Point defects in crystals that contain arsenic: outward shift of the neighbours, defect formation energy and maximum shift of a host atom

This table covers 16 point defects in crystals that contain arsenic. For each of them it gives the outward shift of the neighbours, defect formation energy and maximum shift of a host atom. The values come from PET-OMAD-S calculations run in UPET.

\begin{tabular}{lrrrrr}
\hline
crystal & crystal structure & defect & mean outward shift of neighbours (Å) & defect formation energy (eV) & max. shift of a host atom (Å) \\
\hline
Al3SbAs2 & I-4m2 & Al-on-As antisite, cell of 30 atoms & 0.1 & 3.3 & 0.13 \\
Ca3Ag3SbAs2 & P-62m & Ca vacancy, cell of 26 atoms & 0.0 & 3.2 & 0.20 \\
CuAsS & Pnma & Cu-on-S antisite, cell of 24 atoms & 0.2 & 2.6 & 0.35 \\
Al2AsP & P-4m2 & As-on-Al antisite, cell of 32 atoms & 0.1 & 2.2 & 0.10 \\
GaInAsP & R3m & P-on-Ga antisite, cell of 28 atoms & -0.1 & 2.0 & 0.15 \\
Ga4In3Sb6As & Cm & Sb vacancy (site 2 of 6), cell of 27 atoms & -0.4 & 2.0 & 1.04 \\
GaAlAs2 & Cm & As-on-Ga antisite (site 3 of 3), cell of 24 atoms & 0.1 & 1.9 & 0.14 \\
NbAsP & C2/m & Nb-on-P antisite, cell of 36 atoms & 0.2 & 1.8 & 0.27 \\
GaBAs2 & R3m & As-on-Ga antisite, cell of 28 atoms & 0.1 & 1.5 & 0.15 \\
In3SbAsP & Pm & P-on-In antisite (site 1 of 6), cell of 24 atoms & -0.1 & 1.5 & 0.17 \\
Ga3Sb2As & P3m1 & Ga-on-As antisite, cell of 24 atoms & -0.1 & 1.4 & 0.08 \\
AlGa3As2N2 & P3m1 & As vacancy (next to 3 Al and 1 Ga), cell of 31 atoms & -0.1 & 1.4 & 0.32 \\
Cu4SbAs & P4mm & Cu vacancy (next to 2 As, 8 Cu and 2 Sb), cell of 23 atoms & -0.1 & 0.2 & 0.61 \\
AlGaAsN & P3m1 & Ga vacancy (4-fold site), cell of 31 atoms & 0.4 & 0.1 & 0.38 \\
Al2Ga4As3P3 & Pm & Al-on-Ga antisite (next to 2 As and 2 P), cell of 24 atoms & 0.0 & -0.3 & 0.01 \\
Al6AsP5 & P-4m2 & P-on-As antisite, cell of 48 atoms & -0.1 & -0.3 & 0.06 \\
\hline
\end{tabular}

The defect formation energy and the maximum shift of a host atom show no clear relation in this table. The 3 crystals that contain indium have a mean maximum shift of a host atom of 0.45 Å. The others have a mean of 0.22 Å.

The energies are for neutral defects. The pure elements serve as the source and sink of exchanged atoms.